The table lists the volume per atom, formation energy and density of 9 crystals of space group C2/m, calculated with PBEsol in VASP 6.6.1. Unlike the other columns, the mean atomic mass follows from the formula rather than from the calculations.

| crystal | mean atomic mass (u) | volume per atom (Å³) | formation energy (eV/atom) | density (g/cm³) |
|---|---|---|---|---|
| GeSn3 | 107 | 24.808 | 0.0474 | 7.2 |
| HfTi | 113 | 19.156 | 0.0360 | 9.8 |
| Ca3PbO4 | 49 | 14.568 | -2.5397 | 5.6 |
| LiLa4GaO8 | 54 | 13.102 | -3.0904 | 6.9 |
| FeRuBi2O6 | 67 | 12.117 | -1.0337 | 9.2 |
| Hf2Al2O7 | 48 | 11.956 | -3.1655 | 6.6 |
| NiCu6 | 63 | 11.175 | 0.0027 | 9.3 |
| Hf2TiN3 | 74 | 10.745 | -1.9555 | 11.5 |
| Ta2Nb2V3N7 | 57 | 9.748 | -1.1715 | 9.7 |

- The density and the mean atomic mass mostly increase together across the table.
- Ta2Nb2V3N7 and GeSn3 go the other way. Ta2Nb2V3N7 has the higher density, 9.7 g/cm³ against 7.2 g/cm³, and still its mean atomic mass is lower, 57 u against 107 u.
- The atoms of GeSn3 are heavier than those of Ta2Nb2V3N7, yet GeSn3 has the lower density. Its volume per atom of 24.808 Å³ against 9.748 Å³ for Ta2Nb2V3N7 explains this, because density is mean atomic mass over volume per atom.
- HfTi and Ta2Nb2V3N7 agree closely in density at 9.8 g/cm³ and 9.7 g/cm³, but their mean atomic masses of 113 u and 57 u are clearly apart.

Some of these crystals exist only on paper, and calculations of this kind do not show whether all of them can be made.